## Distance to the site's neighbours and change in volume per atom in a set of iodine-doped crystals that contain selenium

The values in the following table are distance to the site's neighbours and change in volume per atom for 13 iodine-doped crystals that contain selenium, all computed with MACE-MPA-0 in MACE.

```
crystal      crystal structure                                                             defect  mean distance to neighbours (Å)  change in volume (%)
Pd2Te2SeS                   Pm                                          I-doped, cell of 24 atoms                             2.82                 6.345
Sb4Te4SeS                   P1                                          I-doped, cell of 30 atoms                             3.30                 3.217
GaInSe2                 P4/mmm                                          I-doped, cell of 32 atoms                             3.08                 3.033
Zn3TeSeS                  P3m1                                          I-doped, cell of 36 atoms                             2.87                 2.294
Cd3Hg2Se2S3                R3m                                          I-doped, cell of 40 atoms                             3.04                 2.291
Zn2SeS                   P-4m2                                          I-doped, cell of 32 atoms                             2.81                 2.244
Cd2SeS                   P-4m2   I-doped, +3% biaxial strain in the (001) plane, cell of 32 atoms                             3.07                 2.203
La4Se3S                  Pm-3m                                          I-doped, cell of 32 atoms                             3.28                 1.963
Cu2ZnSnSe4                 I-4                                          I-doped, cell of 40 atoms                             2.83                 1.675
NaLaSeO                    R3m                                          I-doped, cell of 52 atoms                             3.29                 1.601
Zn2TeSe                  P-4m2                                          I-doped, cell of 32 atoms                             2.88                 0.660
MgSe               zinc blende                                          I-doped, cell of 32 atoms                             2.99                 0.623
ZnSe                  wurtzite  I-doped, +2% biaxial strain in the (0001) plane, cell of 36 atoms                             2.81                 0.607
```

The distance to the site's neighbours hardly separates I-doped Pd2Te2SeS (2.82 Å) from I-doped Zn2SeS (2.81 Å), while the change in volume per atom does: 6.345 % compared with 2.244 %. Knowing the distance to the site's neighbours of a crystal here says little about its change in volume per atom. Among the 5 crystals that contain zinc, the mean distance to the site's neighbours is 2.84 Å, compared with 3.11 Å for the remaining ones.